Young's modulus and mean nearest-neighbour distance for a set of crystals of three elements

The table below lists the Young's modulus and mean nearest-neighbour distance of 9 crystals of three elements, calculated with optB88-vdW in VASP.

| crystal | structure | Young's modulus (GPa) | mean nearest-neighbour distance (Å) |
|---|---|---|---|
| B4PN3 | P-43m | 597.58 | 1.6704 |
| YAlO3 | cubic perovskite | 356.66 | 2.0026 |
| TaW2Mo | Heusler | 291.12 | 2.7764 |
| GaBP2 | P-4m2 | 196.21 | 2.1251 |
| Al2CoPt | Heusler | 186.19 | 2.5840 |
| NbNiSi | half-Heusler | 177.83 | 2.4564 |
| CuPd2Sn | P4/mmm | 112.99 | 2.7961 |
| Mg2AuAs | Heusler | 75.33 | 2.9052 |
| LiInAg2 | Heusler | 43.60 | 2.8682 |

Of all entries, B4PN3 has the highest Young's modulus at 597.58 GPa, while LiInAg2 has the lowest at 43.60 GPa. As a general tendency, a higher Young's modulus goes with a smaller mean nearest-neighbour distance in this table. Compare TaW2Mo with NbNiSi. The Young's modulus of TaW2Mo is higher (291.12 GPa against 177.83 GPa), yet its mean nearest-neighbour distance (2.7764 Å) is larger than that of NbNiSi (2.4564 Å).